Table: minimum optical phonon frequency, basal-plane phonon-limited resistivity at 300 K and c-axis product of resistivity and mean free path of crystals of three elements

Here are minimum optical phonon frequency, basal-plane phonon-limited resistivity at 300 K and c-axis product of resistivity and mean free path for 8 crystals of three elements. None of these are measured. They were calculated with PBEsol in the unnamed plane-wave code.

```
crystal           min. optical phonon at Γ (cm⁻¹)  basal-plane phonon-limited resistivity at 300 K (μΩ cm)  c-axis product of resistivity and mean free path (×10⁻¹⁶ Ω m²)
HfAlC2 (P-6m2)                              198.1                                                       60                                                             4.3
TiMoC (I-4m2)                               161.8                                                       43                                                            16.5
TaVC2 (R-3m)                                130.3                                                       30                                                            11.2
Ti2AlMo (P4/mmm)                            174.0                                                       23                                                            15.9
NiAgIr2 (P4/mmm)                            110.7                                                       13                                                             5.8
Pt2RhIr (P3m1)                               56.6                                                       11                                                             7.3
InAu2Sn (P-6m2)                              57.8                                                       10                                                            14.4
AlCu2Pt (I-4m2)                             111.7                                                        8                                                             6.6
```

Minimum optical phonon frequency and basal-plane phonon-limited resistivity at 300 K tend to go together. Where the minimum optical phonon frequency is higher, the basal-plane phonon-limited resistivity at 300 K is usually higher too. The tendency does not hold for AlCu2Pt and Pt2RhIr. The minimum optical phonon frequency is 111.7 cm⁻¹ for AlCu2Pt and 56.6 cm⁻¹ for Pt2RhIr. The basal-plane phonon-limited resistivity at 300 K is 8 μΩ cm for AlCu2Pt and 11 μΩ cm for Pt2RhIr, so lower for AlCu2Pt. The basal-plane phonon-limited resistivity at 300 K ranges from 8 μΩ cm for AlCu2Pt to 60 μΩ cm for HfAlC2. For the 3 crystals that contain carbon, the mean basal-plane phonon-limited resistivity at 300 K comes to 44 μΩ cm. For all other crystals, it comes to 13 μΩ cm.